**Minimum direct gap and effective electron mass of crystals of three elements**

For 9 crystals of three elements I computed the minimum direct gap and effective electron mass using PBE as implemented in SIESTA 5.4.2. The values are collected below. The geometries come from an earlier relaxation with PBEsol.

```json
[
  {"crystal": "Ba2SiO4 (Pnma)", "minimum direct gap (eV)": 4.980, "electron mass (mₑ)": 0.69},
  {"crystal": "Zr3HfO8 (R-3m)", "minimum direct gap (eV)": 3.752, "electron mass (mₑ)": 0.83},
  {"crystal": "Na2PtH4 (I4/mmm)", "minimum direct gap (eV)": 2.159, "electron mass (mₑ)": 0.51},
  {"crystal": "In2CdS4 (spinel)", "minimum direct gap (eV)": 1.515, "electron mass (mₑ)": 0.12},
  {"crystal": "Sc4GaN5 (C2/m)", "minimum direct gap (eV)": 1.276, "electron mass (mₑ)": 0.30},
  {"crystal": "Al5B2P7 (Imm2)", "minimum direct gap (eV)": 0.886, "electron mass (mₑ)": 0.35},
  {"crystal": "In7AsP6 (Cm)", "minimum direct gap (eV)": 0.645, "electron mass (mₑ)": 0.05},
  {"crystal": "W3MoO12 (P4)", "minimum direct gap (eV)": 0.623, "electron mass (mₑ)": 0.23},
  {"crystal": "Os4Si3Ge (R3)", "minimum direct gap (eV)": 0.538, "electron mass (mₑ)": 1.69}
]
```

Of all entries, Ba2SiO4 comes out with the largest minimum direct gap (4.980 eV), while Os4Si3Ge has the smallest (0.538 eV). There is no clear tendency linking the minimum direct gap to the effective electron mass among these crystals. The 3 crystals that contain oxygen have a mean minimum direct gap of 3.118 eV, the others one of 1.170 eV.